The table lists the band gap, density and volume per atom of 6 crystals that contain thallium, calculated with PBEsol+D3(BJ) in SIESTA 5.4.2.

```
crystal       structure  band gap (eV)  density (g/cm³)  volume per atom (Å³)
Cs2Tl2BrCl5        I4mm           0.33              4.6                33.314
CsRbTl2BrCl5       Imm2           0.35              4.4                33.416
Rb2Tl2BrCl5        I4mm           0.43              4.2                33.466
NaTlO2             R-3m           0.68              8.1                13.228
CsTlF3            Fm-3m           1.59              6.2                20.996
Cs2InTlF6         Fm-3m           3.59              5.7                20.324
```

In most pairs, the crystal with the higher density has the smaller volume per atom. Compare CsTlF3 with Cs2InTlF6: the density is 6.2 g/cm³ against 5.7 g/cm³, while the volume per atom is 20.996 Å³ against 20.324 Å³, so CsTlF3 has the larger volume per atom despite the higher density. CsTlF3 is denser than Cs2InTlF6 despite its larger volume per atom. The reason is atomic mass: the mean for CsTlF3 is 78.86 u, against 69.90 u for Cs2InTlF6. Since density is mean atomic mass over volume per atom, the heavier atoms outweigh the extra volume. Band gaps from PBEsol+D3(BJ) typically fall short of measured values.